Using VASP with PBE, we calculated the net spin moment per atom and volume per atom of 12 crystals that contain manganese. The results are tabulated here. The formula alone determines the mean atomic mass listed in the table.

| crystal | structure | net moment per atom (μB) | volume per atom (Å³) | mean atomic mass (u) |
|---|---|---|---|---|
| LuMn4Si2 | P4_2/mnm | 0.0 | 13.2 | 64.4 |
| Hf2Mn3Al | P6_3/mmc | 0.0 | 14.6 | 91.5 |
| Na2MnZnAs2 | P-4m2 | 0.0 | 20.6 | 52.7 |
| MgMnTeO | Pm | 0.0 | 17.1 | 55.7 |
| Ta2MnB2 | P4/mbm | 0.1 | 11.3 | 87.7 |
| Zr6Mn8Ni8Ge7 | Fm-3m | 0.2 | 13.9 | 67.8 |
| Mn4Al3C2 | P4/mmm | 0.2 | 10.2 | 36.1 |
| Nb6Mn16Ge7 | Fm-3m | 0.3 | 13.4 | 67.1 |
| HfMnP | Pnma | 0.6 | 14.2 | 88.1 |
| Mg2Mn2As | Fmm2 | 1.1 | 18.0 | 46.7 |
| Mn5Ge2Sn | Pbam | 1.4 | 14.0 | 67.3 |
| Mn6Ga2NiRh6 | Fd-3m | 1.6 | 14.4 | 76.3 |

Nb6Mn16Ge7 and Mn5Ge2Sn have nearly equal mean atomic masses (67.1 u and 67.3 u) but clearly different net spin moments per atom (0.3 μB and 1.4 μB). Across these crystals, net spin moment per atom does not follow mean atomic mass in any evident way.